### Calculated shear modulus, Poisson's ratio and transverse speed of sound for crystals that contain oxygen

Calculations with rigid-ion Morse, performed in LAMMPS 22 Jul 2025, provide the shear modulus, Poisson's ratio and transverse speed of sound of the 10 crystals that contain oxygen tabulated below.

```
crystal,structure,shear modulus (GPa),Poisson's ratio,transverse speed of sound (km/s)
Mg3ZnSiGeO8,P3m1,30.10,0.37,2.759
Ca2Ge3O8,C2/m,58.36,0.33,3.562
LiAlSn2O6,R3,72.71,0.31,3.547
Ti2AlCuO6,R3,80.57,0.31,4.044
Mg2SiSnO6,Cc,61.06,0.29,3.727
TiNi4SiO8,F-43m,88.20,0.29,4.129
BaGeO3,cubic perovskite,95.61,0.28,3.661
BaCaTi2O6,Fm-3m,95.37,0.26,4.349
Mg4Zn3O7,C2/m,105.65,0.25,4.532
Si2GeO6,C2,32.11,0.08,3.262
```

The transverse speed of sound ranges from 2.759 km/s for Mg3ZnSiGeO8 to 4.532 km/s for Mg4Zn3O7. Ordering the crystals by shear modulus shows that the transverse speed of sound mostly follows. Those with a higher shear modulus usually have a higher transverse speed of sound. The trend does not hold for all pairs. The shear modulus of BaGeO3 is higher than that of Ti2AlCuO6 (95.61 GPa against 80.57 GPa), but its transverse speed of sound is lower (3.661 km/s against 4.044 km/s).